# Poisson's ratio, volume per atom, shear modulus and bulk modulus in crystals that contain aluminium

For 9 crystals that contain aluminium I computed the Poisson's ratio, volume per atom, shear modulus and bulk modulus using GFN1-xTB as implemented in tblite 0.8.0. The values are collected below.

```
crystal        structure  Poisson's ratio  volume per atom (Å³)  shear modulus (GPa)  bulk modulus (GPa)
Al3Ga2InAs4P2         P1           0.3068                  22.7                   24                  54
AlGa2As2P             P1           0.2620                  22.8                   25                  44
Al2Ga2SbAs3           Pm           0.3168                  23.8                   25                  61
Al5GaAs5P           Pmm2           0.3023                  21.9                   30                  66
Al3As2P           P6_3mc           0.3024                  21.5                   31                  68
Al5SbP4             Imm2           0.2937                  21.9                   34                  71
Al4Ga4As5PN2          Cm           0.2715                  19.5                   35                  64
ScAlGa6In4N12         Cm           0.3161                  13.8                   38                  91
Al2AsP            P4/mmm           0.3066                  16.7                   40                  90
```

The shear modulus ranges from 24 GPa for Al3Ga2InAs4P2 to 40 GPa for Al2AsP. As a rule, a larger volume per atom goes with a lower shear modulus in this table.

Al2Ga2SbAs3 does not fit this: its volume per atom is larger than that of Al3Ga2InAs4P2 (23.8 Å³ against 22.7 Å³), yet its shear modulus is higher (25 GPa against 24 GPa). I get a mean shear modulus of 30 GPa for the 6 crystals that contain gallium and 35 GPa for the remaining ones.